## The shear modulus and minimum optical phonon frequency of crystals of space group Immm

Calculations with SevenNet-l3i5 in SevenNet provide the shear modulus and minimum optical phonon frequency of 8 crystals of space group Immm, which are set out in the table below.

```
crystal     shear modulus (GPa)  min. optical phonon at Γ (cm⁻¹)
Zr3GeO8                   84.72                               84
Sc4InN5                  115.95                              113
BiSbTe3                    8.70                               12
Zr3HfO8                   87.27                               85
Zr2ZnNiGe2                47.66                               92
HfV3O8                    87.00                               82
Zr2Hf3C5                 162.57                               97
Mg2SnS3                   27.51                               43
```

Of all the crystals listed, Sc4InN5 shows the highest minimum optical phonon frequency (113 cm⁻¹), while the lowest minimum optical phonon frequency belongs to BiSbTe3 (12 cm⁻¹). In most cases, a crystal whose minimum optical phonon frequency is higher than that of another also has the higher shear modulus of the two, though some pairs depart from this pattern. An exception can be seen in Zr2ZnNiGe2 compared with HfV3O8, since Zr2ZnNiGe2 has a higher minimum optical phonon frequency (92 cm⁻¹ as opposed to 82 cm⁻¹) but a lower shear modulus (47.66 GPa as opposed to 87.00 GPa).